# Density, volume per atom and band gap in crystals of space group I-4

Below are density, volume per atom and band gap for 10 crystals of space group I-4. All values come from r2SCAN calculations run in GPAW.

| crystal | density (g/cm³) | volume per atom (Å³) | band gap (eV) |
|---|---|---|---|
| TiSiO4 | 1.87 | 20.658 | 4.585 |
| NaAl2AgSe4 | 4.07 | 25.514 | 2.258 |
| InCu2BS4 | 4.51 | 17.533 | 1.542 |
| ZnCuAgSnS4 | 4.71 | 21.318 | 0.352 |
| InCuGeSe4 | 5.23 | 25.724 | 1.051 |
| ZnGa2Te4 | 5.55 | 30.584 | 1.486 |
| AlGaInBiSb4 | 5.55 | 33.945 | 0.000 |
| CdCu2GeTe4 | 5.97 | 28.612 | 0.000 |
| AlInCuAuTe4 | 6.28 | 30.147 | 0.626 |
| Hg2GeSe4 | 6.88 | 27.237 | 0.844 |

- A higher density tends to come with a larger volume per atom.
- Compare Hg2GeSe4 and AlGaInBiSb4. With 6.88 g/cm³, the density of Hg2GeSe4 is higher than the 5.55 g/cm³ of AlGaInBiSb4, yet its volume per atom, 27.237 Å³, is smaller than 33.945 Å³.
- To obtain density in g/cm³, divide the mean atomic mass (in u) by the volume per atom (in Å³) and multiply by 1.6605.
- Hg2GeSe4 has the highest density in the table (6.88 g/cm³), and TiSiO4 has the lowest density (1.87 g/cm³).
- The mean density is 6.03 g/cm³ among the 3 crystals that contain germanium and 4.65 g/cm³ among the others.